8 crystals with the rock-salt structure with their elastic constant C12, density and volume per atom, calculated with MACE-MPA-0 in MACE. Mean atomic mass comes from the formula alone.

| crystal | C12 (GPa) | density (g/cm³) | volume per atom (Å³) | mean atomic mass (u) |
|---|---|---|---|---|
| SiC | 88.7 | 3.9 | 8.547 | 20.05 |
| GeSe | 13.8 | 5.5 | 22.690 | 75.80 |
| LaS | 28.1 | 5.6 | 25.381 | 85.48 |
| LaSe | 19.7 | 6.4 | 28.383 | 108.94 |
| LaTe | 12.8 | 6.5 | 34.095 | 133.25 |
| InSb | 16.9 | 6.9 | 28.591 | 118.29 |
| LaO | 109.9 | 7.8 | 16.581 | 77.45 |
| BiTe | 12.1 | 8.1 | 34.386 | 168.29 |

LaO tops the table in elastic constant C12 with 109.9 GPa, and BiTe comes last with 12.1 GPa. Mostly, a crystal with a larger volume per atom has a lower elastic constant C12. For LaSe the volume per atom is larger than for GeSe (28.383 Å³, 22.690 Å³), but the elastic constant C12 is higher (19.7 GPa, 13.8 GPa).